r2SCAN calculations performed in GPAW provide the maximum atomic spin moment and gap between filled and empty levels of the 11 point defects in crystals that contain lithium collected here. All values refer to crystal structures that had been relaxed with PBE in an earlier step.

```
crystal    crystal structure                                                                     defect  max. spin moment of an atom (μB)  gap between filled and empty levels (eV)
LiBeAs                P4/nmm                                               As vacancy, cell of 47 atoms                               0.0                                      0.00
Li3BrCl2                P3m1                                                 Te-doped, cell of 48 atoms                               0.4                                      0.00
Li4IN                   R-3m                                                                     25% Ni                               0.8                                      0.00
Li3PO4                Pmn2_1                                 Li vacancy (site 1 of 2), cell of 31 atoms                               0.1                                      0.00
Li2CuO2                 Immm                                                                      25% F                               0.3                                      0.10
Li4SeS                  R-3m                                                  N-doped, cell of 24 atoms                               0.3                                      0.22
Li2Se                   Immm  F interstitial, +0.5% biaxial strain in the (110) plane, cell of 25 atoms                               0.3                                      0.28
LiYS2                   R-3m                                                                     25% Ti                               0.8                                      0.32
Li2ZrWO6                  R3                                                                    16.7% N                               0.3                                      0.46
LiScBi2O7                 C2                                                                    14.3% N                               0.4                                      0.69
LiF                   I4/mmm  H interstitial, +0.5% biaxial strain in the (001) plane, cell of 33 atoms                               0.3                                      3.65
```

Neither a rising nor a falling trend of the gap between filled and empty levels with the maximum atomic spin moment can be identified in these data.